This section reports the band gap and formation energy of 10 crystals of space group Cmm2 that contain sulfur. The values were calculated with GPAW 26.7.0, using r2SCAN. No calculation is involved in the mean atomic mass, which is determined by the formula.

```
crystal        band gap (eV)  mean atomic mass (u)  formation energy (eV/atom)
Be3CdTe2S2              1.60                  57.3                       -0.65
TaNbW2S8                0.00                  74.8                       -0.85
NbCu3Te2S2              1.19                  75.4                       -0.56
Mg3Zn2BeCd2S8           2.94                  43.4                       -1.21
Zn3CdSe2S2              1.81                  66.3                       -0.87
In5CuSe4S4              0.44                  77.3                       -0.69
Mg3CdTe2S2              1.83                  63.1                       -1.15
Mg3Zn3Cd2S8             2.74                  46.9                       -1.20
CdPb3Te2S2              0.00                 131.7                       -0.51
Hf2TiNbS8               0.00                  62.9                       -1.46
```

The formation energies roughly follow the mean atomic masses, with the higher formation energies found mostly among the crystals of higher mean atomic mass. A counterexample is Zn3CdSe2S2, whose mean atomic mass (66.3 u) is higher than that of Be3CdTe2S2 (57.3 u) but whose formation energy (-0.87 eV/atom) is lower than the value for Be3CdTe2S2 (-0.65 eV/atom). A further exception is found for Hf2TiNbS8 and Mg3Zn3Cd2S8: Hf2TiNbS8 has the higher mean atomic mass (62.9 u against 46.9 u), yet its formation energy is lower than that of Mg3Zn3Cd2S8 (-1.46 eV/atom against -1.20 eV/atom). Averaged over the 3 crystals that contain magnesium, the formation energy is -1.19 eV/atom. For the remaining crystals the mean is -0.80 eV/atom. The formation energies range from -1.46 eV/atom for Hf2TiNbS8 to -0.51 eV/atom for CdPb3Te2S2.